Crystals of space group P222_1 that contain sulfur, mean nearest-neighbour distance and lattice parameter c

This table holds the calculated mean nearest-neighbour distance and lattice parameter c of 6 crystals of space group P222_1 that contain sulfur. The calculations were done in UPET at the PET-MAD-S 1.6 level.

| crystal | mean nearest-neighbour distance (Å) | c (Å) |
|---|---|---|
| CdHgSeS | 2.5897 | 6.052 |
| ScInAg2S4 | 2.4809 | 5.848 |
| InTlAu2S4 | 2.3820 | 5.874 |
| ScInAu2S4 | 2.3807 | 5.526 |
| AlInAu2S4 | 2.3443 | 5.625 |
| Ga2AgAuS4 | 2.3279 | 5.792 |

Looking at the lattice parameter c column, the values range from 5.526 Å for ScInAu2S4 up to 6.052 Å for CdHgSeS. In most cases, the crystal with the larger lattice parameter c also has the larger mean nearest-neighbour distance. Ga2AgAuS4 and ScInAu2S4 go against this tendency. With a lattice parameter c of 5.792 Å, Ga2AgAuS4 is above ScInAu2S4 (5.526 Å), while the mean nearest-neighbour distance of Ga2AgAuS4, 2.3279 Å, is smaller than that of ScInAu2S4, 2.3807 Å.